I ran LDA calculations in SIESTA 5.4.2 for 6 crystals of space group I4_1/amd that contain tin and collected their density and lattice parameter a in the table below.

```
crystal,density (g/cm³),a (Å)
Si2Sn,4.0,4.07
Ge2Sn,5.5,4.21
AgSn,9.2,4.26
Sn,7.4,5.80
SiSn2,6.4,5.46
SnO2,6.1,4.00
```

Sorting by density roughly sorts by lattice parameter a too, since higher densities tend to come with larger lattice parameters a. One pair that does not fit is AgSn (density 9.2 g/cm³, lattice parameter a 4.26 Å) and Sn (density 7.4 g/cm³, lattice parameter a 5.80 Å). The density of AgSn is higher, and still its lattice parameter a is smaller. AgSn has the highest density in the table, 9.2 g/cm³, and Si2Sn has the lowest density, 4.0 g/cm³.